### Nickel vacancies in crystals that contain nickel: outward shift of the neighbours, defect formation energy and maximum shift of a host atom

Below, outward shift of the neighbours, defect formation energy and maximum shift of a host atom for 18 nickel vacancies in crystals that contain nickel. All of it was calculated in SevenNet at the SevenNet-0 level.

| crystal | crystal structure | defect | mean outward shift of neighbours (Å) | defect formation energy (eV) | max. shift of a host atom (Å) |
|---|---|---|---|---|---|
| NiSi | P2_13 | Ni vacancy, cell of 31 atoms | -0.1 | 0.78 | 0.191 |
| NiPd2RuGe2 | P-4m2 | Ni vacancy, cell of 23 atoms | -0.1 | 0.27 | 0.198 |
| NiRuSi4 | P4/mmm | Ni vacancy, cell of 23 atoms | -0.1 | 1.71 | 0.100 |
| ZnNi2Cu | Heusler | Ni vacancy, cell of 31 atoms | -0.1 | 0.57 | 0.096 |
| CaNi2Si2 | I4/mmm | Ni vacancy, cell of 24 atoms | -0.1 | 1.21 | 0.099 |
| Al4NiCuW2 | P4/mmm | Ni vacancy, cell of 31 atoms | -0.1 | 0.53 | 0.518 |
| NiSb2 | Pnnm | Ni vacancy, cell of 23 atoms | -0.1 | 1.06 | 0.136 |
| Ni3Si | Cu3Au type | Ni vacancy, cell of 31 atoms | 0.0 | 0.18 | 0.094 |
| YNi5 | P6/mmm | Ni vacancy (8-fold site), cell of 35 atoms | 0.0 | 1.44 | 0.061 |
| Co3NiSi4 | R3 | Ni vacancy, cell of 31 atoms | 0.0 | 0.99 | 0.101 |
| Zn2AlNi3 | P4/mmm | Ni vacancy (14-fold site), cell of 23 atoms | 0.0 | 0.82 | 0.074 |
| NiSb | NiAs type | Ni vacancy, cell of 47 atoms | 0.0 | -0.15 | 0.070 |
| In2Ni9Sb | P4/mmm | Ni vacancy (site 4 of 4), cell of 47 atoms | 0.0 | 0.49 | 0.116 |
| Mn3Co2Ni7 | P2/m | Ni vacancy (site 2 of 5), cell of 23 atoms | 0.0 | 1.13 | 0.107 |
| Ni2Pd | P-3m1 | Ni vacancy, cell of 26 atoms | 0.0 | 1.18 | 0.074 |
| CaAl2Ni3 | P6/mmm | Ni vacancy, cell of 35 atoms | 0.0 | 1.43 | 0.122 |
| NiPtSi2 | Pmn2_1 | Ni vacancy, cell of 31 atoms | 0.0 | 1.29 | 0.382 |
| Sr2Ni2SiGe | Pmm2 | Ni vacancy (next to 1 Ge and 2 Si), cell of 23 atoms | 0.2 | 1.18 | 0.221 |

There is no clear pattern between outward shift of the neighbours and defect formation energy across these crystals. For the 3 crystals that contain antimony, the mean defect formation energy comes to 0.47 eV. The others average 0.98 eV. The highest defect formation energy belongs to the Ni vacancy in NiRuSi4, at 1.71 eV, and the lowest defect formation energy to the Ni vacancy in NiSb, at -0.15 eV.

These are neutral defects. The energies assume that atoms are exchanged with the pure elements.